## Degree of spin polarisation near the Fermi level and maximum atomic spin moment across crystals that contain silicon

Calculations with PBEsol in FLEUR supplied the degree of spin polarisation near the Fermi level and maximum atomic spin moment for the 15 crystals that contain silicon listed here. Mean atomic masses follow from the chemical formulas and are therefore not computed quantities.

```
crystal	structure	degree of spin polarisation (%)	max. spin moment of an atom (μB)	mean atomic mass (u)
LaMnRuSi2	I-4m2	1.33	2.5	70.22
GdFe2Si2	I4/mmm	2.36	7.0	65.02
HfCoNiSi2	I-4m2	6.24	0.3	70.46
MnFeSi	P6_3/mmc	7.77	2.0	46.29
GdRu3Si2	P6/mmm	8.36	7.0	86.11
TiSi2	fluorite	9.65	0.2	34.68
Co2Pt2SiGe	P-6m2	15.87	0.8	101.46
LaMnCoSi2	I-4m2	24.00	0.6	61.79
Mn2Ni4AuSi	R-3m	26.72	3.2	71.21
LaCrSi	P4/nmm	29.15	2.2	73.00
YMnSi	P4/nmm	38.84	2.0	57.31
Fe2Ni2Pd5Si	P4/mmm	67.47	2.9	78.93
CeAlSi	I4_1md	68.78	0.7	65.06
NdNi2Si2	I4/mmm	74.92	3.1	63.56
VPtSi	half-Heusler	94.44	0.9	91.37
```

The degree of spin polarisation near the Fermi level ranges from 1.33 % for LaMnRuSi2 to 94.44 % for VPtSi. In this table, the degree of spin polarisation near the Fermi level and the mean atomic mass show no clear relation to each other.